Calculated values of ionisation energy and band gap for films with (100) faces that contain oxygen

I ran revPBE calculations in SIESTA 5.4.2 for 11 films with (100) faces that contain oxygen, and the table gives the ionisation energy and band gap that came out of them. The crystal structures used here had already been relaxed with PBE.

```
crystal          crystal structure    film  ionisation energy (eV)  band gap (eV)
HfO2(100)                 P4_2/nmc   3.6 Å                    5.96           3.98
ZrO2(100)                   Pca2_1   8.0 Å                    6.74           3.72
ZrHfO4(100)                  I-4m2   6.0 Å                    6.22           3.60
NbAlO4(100)                   C2/m  17.5 Å                    7.42           3.14
SiGeN2O(100)                  P2_1  14.5 Å                    6.61           2.97
AlGaO3(100)                   C2/m  15.7 Å                    6.80           2.64
SrZrTiPbO6(100)                I-4   8.6 Å                    5.50           2.54
SiGeO4(100)                   Cmmm  12.3 Å                    7.83           2.48
TiWO5(100)                  Pmn2_1   7.6 Å                    6.69           2.16
ZnSiO3(100)                   C2/m  10.0 Å                    6.23           1.70
TaVO5(100)                  Pmn2_1   5.6 Å                    6.01           1.52
```

Knowing the band gap of a crystal in this table tells me little about its ionisation energy. The highest ionisation energy in the table belongs to SiGeO4(100), at 7.83 eV, and the lowest to SrZrTiPbO6(100), at 5.50 eV.